Below are 19 point defects in crystals that contain titanium with their distance to the site's neighbours and density of states near the Fermi level. All values were calculated with PBEsol using VASP.

\begin{tabular}{lrrrr}
\hline
crystal & crystal structure & defect & mean distance to neighbours (Å) & DOS within 0.4 eV of the Fermi level (states/eV per atom) \\
\hline
Hf2Ti2C3N & R-3m & 8.33\% P & 2.4036 & 0.256 \\
Sr2TiNbO6 & I4/m & 25\% Y & 2.7471 & 0.307 \\
TiTa3Si8 & C222 & 6.25\% As & 2.7067 & 0.328 \\
Ti2NbAl9 & C2/m & Sn-doped, cell of 36 atoms & 2.8744 & 0.338 \\
Hf3Ti2MoN6 & Pm & 8.33\% Cl & 2.4752 & 0.341 \\
ZrHfTiN3 & P3m1 & O-doped, cell of 24 atoms & 2.2716 & 0.360 \\
Hf2Ti3NbN6 & C2/m & 16.7\% C & 2.1836 & 0.365 \\
TiNbGe4 & F222 & 25\% Ta & 2.7798 & 0.366 \\
Ti2NbCN2 & Immm & 10\% Mo & 2.1702 & 0.370 \\
HfTiN2 & P4/mmm & 12.5\% Zr & 2.2476 & 0.373 \\
ZrTi2N3 & I4/mmm & Sn-doped, cell of 30 atoms & 2.2060 & 0.378 \\
ZrTiN2 & Cmmm & 12.5\% Sn & 2.1943 & 0.386 \\
ZrHf2TiSi8 & C222 & 6.25\% Al & 2.7696 & 0.388 \\
Zr4TiN5 & R-3m & 20\% S & 2.6350 & 0.416 \\
Ti2Nb2CN3 & Pmmm & V-doped, cell of 32 atoms & 2.1515 & 0.442 \\
Ti2WMoSi4 & Pmm2 & Zr-doped, cell of 32 atoms & 2.8178 & 0.458 \\
TiCrN2 & P4/mmm & 12.5\% Mo & 2.1394 & 0.467 \\
Ti3Au & Pm-3n & 12.5\% Ag & 2.8306 & 1.105 \\
TiNbCo4 & F-43m & Ta-doped, cell of 24 atoms & 2.7623 & 1.436 \\
\hline
\end{tabular}

Knowing the density of states near the Fermi level of a crystal in this table says little about its distance to the site's neighbours. The highest density of states near the Fermi level in the table belongs to Ta-doped TiNbCo4 (1.436 states/eV per atom), the lowest to Hf2Ti2C3N with 8.33% P (0.256 states/eV per atom).